## Calculated effective hole mass and density for crystals of space group R3

The table below lists the effective hole mass and density of 6 crystals of space group R3, calculated with r2SCAN in VASP.

| crystal | hole mass (mₑ) | density (g/cm³) |
|---|---|---|
| Si13Sn | 0.2 | 2.7 |
| Sc2GaInS6 | 0.6 | 3.7 |
| Mg2TiGeO6 | 1.6 | 4.4 |
| Sc2GaInSe6 | 1.3 | 5.1 |
| Sc3In3WO12 | 1.9 | 6.3 |
| Hf3Si3N8 | 1.9 | 7.5 |

In most cases, the crystals with the larger effective hole mass also showed the higher density. Mg2TiGeO6 and Sc2GaInSe6 went against the tendency. The effective hole mass was larger for Mg2TiGeO6 (1.6 mₑ) than for Sc2GaInSe6 (1.3 mₑ), while the density of Mg2TiGeO6 (4.4 g/cm³) was lower than that of Sc2GaInSe6 (5.1 g/cm³). Hf3Si3N8 came out with the highest density, 7.5 g/cm³, while Si13Sn had the lowest density, 2.7 g/cm³.